Volume per atom and density for crystals that contain nickel

This page gathers volume per atom and density for 13 crystals that contain nickel. None of these numbers are measured. They come from PET-OMAD-S calculations run in UPET.

```
crystal	structure	volume per atom (Å³)	density (g/cm³)
NiCu3	R-3m	11.01	9.399
Lu2Ni12P7	P-6	11.87	8.470
Ni3PtSi4	R3	12.03	8.342
Co4NiSi10	R-3m	12.56	5.070
NiPdSi2	P2_1	12.64	7.269
CoNi3Si8	Pmmm	12.83	4.958
HfNi4Sn	F-43m	13.20	11.154
Al4NiPt3	Im-3m	13.78	11.325
NiPtIr2Si4	Pm	13.86	11.238
NiIrGe2	Pmn2_1	14.39	11.427
Ti2NiMo3	P3m1	14.88	8.227
ZrNbNi2	Pm	15.11	8.284
NiRuGe4	R-3m	15.79	7.891
```

The volume per atom ranges from 11.01 Å³ for NiCu3 up to 15.79 Å³ for NiRuGe4. In this table there is no clear relation between volume per atom and density. To get the density, divide the mean atomic mass by the volume per atom. If the mass is in u and the volume in Å³, a factor of 1.6605 converts the result to g/cm³.